Work function, surface energy and density of states near the Fermi level of films that contain aluminium

The 9 films that contain aluminium in this table are compared by work function, surface energy and density of states near the Fermi level. The calculations used PBEsol and were run in Quantum ESPRESSO.

```
crystal          crystal structure    film  work function (eV)  surface energy (J/m²)  DOS within 0.2 eV of the Fermi level (states/eV per atom)
Al6Co(100)                  I4/mmm   7.0 Å               4.008                    1.6                                                       0.60
Al2Co(001)                  I4/mmm   8.3 Å               3.385                    1.8                                                       1.11
Al4Co3Ru(110)               P4/mmm   4.1 Å               4.807                    2.6                                                       1.51
Al3Pt2(10-10)                P-3m1   7.3 Å               4.661                    2.1                                                       0.27
Al6Ni(11-20)                  R-3m   7.1 Å               4.198                    1.3                                                       0.46
Ti2Al2CN(010)                 Imm2   8.3 Å               3.831                    1.3                                                       0.41
SrAl2Si2(11-20)              P-3m1   6.3 Å               3.823                    1.0                                                       0.26
AlRu2Mo(110)               Heusler   6.4 Å               4.760                    2.5                                                       0.69
Zn2Al3(001)                   C2/m  17.9 Å               4.264                    1.1                                                       0.34
```

Crystals with a higher surface energy tend to have a higher density of states near the Fermi level. Compare Al3Pt2(10-10) (surface energy 2.1 J/m², density of states near the Fermi level 0.27 states/eV per atom) with Al6Ni(11-20) (surface energy 1.3 J/m², density of states near the Fermi level 0.46 states/eV per atom). The surface energy is higher for Al3Pt2(10-10), but the density of states near the Fermi level is lower, contrary to the tendency.